## Results for crystals that contain oxygen: density of states near the Fermi level and maximum atomic spin moment

For 10 crystals that contain oxygen, the density of states near the Fermi level and maximum atomic spin moment were calculated with WC, using FLEUR. The results are given in the table below. The crystal structures had been relaxed with PBEsol before these calculations.

| crystal | structure | DOS within 0.2 eV of the Fermi level (states/eV per atom) | max. spin moment of an atom (μB) |
|---|---|---|---|
| Pr2CuO4 | I4/mmm | 2.755 | 1.736 |
| EuO | rock salt | 1.396 | 6.681 |
| CrAs2O6 | P-31m | 0.362 | 2.390 |
| SrFeCO2 | P4/mmm | 0.364 | 1.919 |
| MnO2 | Pnnm | 0.216 | 2.305 |
| LaCoO3 | Imma | 0.726 | 1.052 |
| Sr2CoTeO6 | I4/m | 0.572 | 2.512 |
| NbVO4 | P-4m2 | 0.300 | 1.542 |
| Ce3InO | Pm-3m | 2.441 | 0.387 |
| La2VCuO6 | P4/mmm | 0.362 | 0.606 |

Within this table, the density of states near the Fermi level and the maximum atomic spin moment appear to be unrelated. Among these crystals, the density of states near the Fermi level of Pr2CuO4 is the highest, at 2.755 states/eV per atom. That of MnO2 is the lowest, at 0.216 states/eV per atom.